## Computed values: mean nearest-neighbour distance, density, net spin moment per atom and formation energy of crystals that contain niobium

Here we look at 6 crystals that contain niobium. For each one, the table gives the mean nearest-neighbour distance, density, net spin moment per atom and formation energy as calculated with PBEsol using VASP 6.6.1.

| crystal | mean nearest-neighbour distance (Å) | density (g/cm³) | net moment per atom (μB) | formation energy (eV/atom) |
|---|---|---|---|---|
| TaNbCr2O8 (Imm2) | 1.93 | 6.53 | 0.500 | -2.5030 |
| Ti2NbVO8 (Pmmm) | 1.96 | 4.81 | 0.135 | -2.8384 |
| Li3NbCo2O6 (C2/m) | 1.98 | 4.93 | 0.519 | -1.8318 |
| Hf2TiNbO8 (Cmm2) | 2.01 | 7.39 | 0.082 | -3.2364 |
| NbVIn2O6 (R-3) | 2.04 | 6.74 | 0.155 | -1.9315 |
| NbFe6Pb6 (P6/mmm) | 2.75 | 12.00 | 1.140 | 0.4008 |

Looking down the column, NbFe6Pb6 has the highest density in the table (12.00 g/cm³), while Ti2NbVO8 has the lowest (4.81 g/cm³). Next, compare mean nearest-neighbour distance and density. In this table, a larger mean nearest-neighbour distance usually goes along with a higher density. Exceptions do occur, such as Ti2NbVO8 compared with TaNbCr2O8. With 1.96 Å against 1.93 Å, Ti2NbVO8 has the larger mean nearest-neighbour distance, but its density (4.81 g/cm³) is lower than that of TaNbCr2O8 (6.53 g/cm³).